Calculated effective electron mass and minimum direct gap for crystals that contain nitrogen

Below you'll find effective electron mass and minimum direct gap of 10 crystals that contain nitrogen, as calculated with GLLB-SC in GPAW. All calculations start from structures already relaxed with LDA.

```
crystal           electron mass (mₑ)  minimum direct gap (eV)
Si2N2O (Cmc2_1)                 0.48                    8.182
HfSi5N8 (I-4)                   0.48                    5.886
Ga3AlN4 (P3m1)                  0.24                    4.027
Ge2SiN4 (P2_1/m)                0.34                    4.968
Si3Ge3N8 (C2)                   0.36                    5.061
ZrSi5N8 (I-4)                   0.47                    5.763
ScN (P6_3/mmc)                  0.45                    2.461
GaN (wurtzite)                  0.20                    3.445
ScAl5N6 (R3)                    0.34                    6.406
Y3In5N8 (Cmm2)                  0.21                    2.160
```

Mostly, the crystals with a larger effective electron mass also show a larger minimum direct gap. An exception shows up with ScN, whose effective electron mass of 0.45 mₑ is larger than that of Ge2SiN4 (0.34 mₑ). Its minimum direct gap, 2.461 eV, is nonetheless smaller than the 4.968 eV of Ge2SiN4.

There is also a mismatch between ZrSi5N8 and ScAl5N6. With 0.47 mₑ, ZrSi5N8 has a larger effective electron mass than ScAl5N6 at 0.34 mₑ, and still the minimum direct gap of ZrSi5N8, 5.763 eV, is smaller than the 6.406 eV found for ScAl5N6. For the 5 entries that contain silicon, the mean effective electron mass comes to 0.43 mₑ. The remaining crystals average 0.29 mₑ.